**Crystals of three elements: mean nearest-neighbour distances**

Computed with SevenNet-0 (SevenNet): mean nearest-neighbour distances for 13 crystals of three elements. The mean atomic mass column is taken from the formula, not calculated.

```
crystal           structure  mean nearest-neighbour distance (Å)  mean atomic mass (u)
K3ScI6                Fm-3m                                3.238                 92.37
RbEuCl3    cubic perovskite                                3.055                 68.76
NbIrRu2             Heusler                                2.683                121.82
BaSrO2                P-6m2                                2.674                 64.24
NbVSi4                 C2/m                                2.591                 42.70
CaNb2Se6           P4_2/mnm                                2.584                 77.75
HfNbB2                 R-3m                                2.361                 73.25
Zn3Ni4Si3                Pm                                2.356                 51.52
TaNb5N6                Imm2                                2.232                 60.79
Os2As2O7              Fd-3m                                2.039                 58.39
Zn3CdO4                  Pm                                2.022                 46.57
ZrSiC2                  R3m                                1.961                 35.83
CaBe3O4                Amm2                                1.670                 16.39
```

A larger mean nearest-neighbour distance usually goes with a higher mean atomic mass. NbVSi4 breaks the pattern relative to TaNb5N6, with a larger mean nearest-neighbour distance (2.591 Å vs 2.232 Å) but a lower mean atomic mass (42.70 u vs 60.79 u). K3ScI6 has the largest mean nearest-neighbour distance (3.238 Å), CaBe3O4 the smallest (1.670 Å).